Below are 9 films with (100) faces that contain sulfur. For each, the table gives band gap and mean nearest-neighbour distance as calculated with PBEsol in VASP 6.6.1.

| crystal | crystal structure | film | band gap (eV) | mean nearest-neighbour distance (Å) |
|---|---|---|---|---|
| CrCS(100) | Pmn2_1 | 5.8 Å | 0.000 | 1.7948 |
| NiPt2Te2S(100) | – | 8 Å, S at the surface | 0.000 | 2.4303 |
| Ru2SO3(100) | – | 9 Å, S at the surface | 0.000 | 1.9697 |
| In2TeS(100) | Pmn2_1 | 6.3 Å | 0.199 | 2.6011 |
| AlGaS3(100) | C2/m | 7.6 Å | 0.739 | 2.2778 |
| Mg2SeS(100) | Pmmn | 9.4 Å | 1.075 | 2.5361 |
| Ba2ZrS4(100) | I4/mmm | 9.9 Å | 1.265 | 2.6492 |
| Zn5TeSe2S2(100) | Imm2 | 8.0 Å | 1.510 | 2.3510 |
| Y3P3S2O10(100) | – | 10 Å, S at the surface | 2.799 | 1.7250 |

The mean nearest-neighbour distance of Ba2ZrS4(100) is 2.6492 Å, the largest here. The mean nearest-neighbour distance of Y3P3S2O10(100) is 1.7250 Å, the smallest here. The mean nearest-neighbour distance does not follow the band gap in any clear way in these data.